The formation energy, band gap and effective electron mass of 8 crystals of space group I-4 were calculated with PBE in VASP 6.6.1 and are tabulated below.

| crystal | formation energy (eV/atom) | band gap (eV) | electron mass (mₑ) |
|---|---|---|---|
| AlGaCu2Te4 | -0.314 | 0.52 | 0.1 |
| AlGaAg2Te4 | -0.324 | 0.57 | 0.1 |
| MgHfCu2Te4 | -0.414 | 1.01 | 0.5 |
| GaInCdSe4 | -0.601 | 1.11 | 0.1 |
| HfSi4GeN8 | -0.846 | 2.37 | 0.5 |
| InAgW2O8 | -1.690 | 0.84 | 0.8 |
| CsP4F13 | -2.400 | 4.64 | 5.3 |
| Zr2HfSiO8 | -3.274 | 4.09 | 3.0 |

The formation energy broadly runs against the effective electron mass: crystals whose effective electron mass is larger mostly have a lower formation energy. Although the effective electron mass of MgHfCu2Te4 is larger than that of GaInCdSe4 (0.5 mₑ against 0.1 mₑ), its formation energy is higher (-0.414 eV/atom against -0.601 eV/atom). The formation energy ranges from -3.274 eV/atom for Zr2HfSiO8 to -0.314 eV/atom for AlGaCu2Te4.